## Calculated density and volume per atom of crystals of two elements

The table below contains 8 crystals of two elements, together with their density and volume per atom as calculated in VASP 6.6.1 with revTPSS. The mean atomic mass is not a result of the calculations, but follows directly from the formula.

```
crystal,structure,density (g/cm³),mean atomic mass (u),volume per atom (Å³)
SiO2,P6_3/mmc,1.929,20.0,17.236
W2C,CdI2 type,17.083,126.6,12.302
Al2Ru,Fddd,6.247,51.7,13.737
HfOs,CsCl type,18.331,184.4,16.701
CoPd,R-3m,10.685,82.7,12.849
AgSn,P4mm,8.934,113.3,21.056
GaAs,zinc blende,5.263,72.3,22.817
FeB4,Pnnm,4.679,19.8,7.034
```

There is no clear tendency linking the density to the volume per atom here. Density equals the mean atomic mass over the volume per atom. If the mass is given in u and the volume in Å³, the quotient times 1.6605 is the density in g/cm³. The largest volume per atom in the table belongs to GaAs, at 22.817 Å³, and the smallest to FeB4, at 7.034 Å³.